For 10 crystals that contain titanium, the table gives the basal-plane Drude plasma energy and product of resistivity and mean free path. These are calculated values, obtained with r2SCAN in the unnamed code. Before these calculations, all structures had been relaxed with PBEsol. Unlike the other columns, the mean atomic mass is taken from the formula rather than calculated.

```
crystal   structure  mean atomic mass (u)  basal-plane Drude plasma energy (eV)  resistivity × mean free path (×10⁻¹⁶ Ω m²)
Ti2AlCu      I4/mmm                  46.6                                 5.437                                       7.314
Ti2VCN2        I4mm                  31.1                                 6.414                                       8.043
TiTa2Ru3      P-3m1                 118.8                                 4.873                                       8.194
TiTaRu2      P4/mmm                 107.7                                 4.684                                      10.287
TiAlRhIr       P4mm                  92.5                                 5.136                                      10.598
TiGaAgRu      I-4m2                  81.6                                 4.858                                      11.060
TiAs      NiAs type                  61.4                                 3.144                                      13.091
TiCoCu2        P4mm                  58.5                                 4.161                                      15.168
TiMoN         I-4m2                  52.6                                 3.043                                      18.370
TiMoGe          R3m                  72.1                                 2.299                                      23.613
```

As a rule, the product of resistivity and mean free path is smaller where the basal-plane Drude plasma energy is higher, with some exceptions. Compare Ti2VCN2 and Ti2AlCu. The basal-plane Drude plasma energy is higher for Ti2VCN2 (6.414 eV against 5.437 eV), but the product of resistivity and mean free path of Ti2VCN2 is larger (8.043 ×10⁻¹⁶ Ω m² against 7.314 ×10⁻¹⁶ Ω m²), contrary to the trend. The basal-plane Drude plasma energy is highest for Ti2VCN2, with 6.414 eV, and lowest for TiMoGe, with 2.299 eV.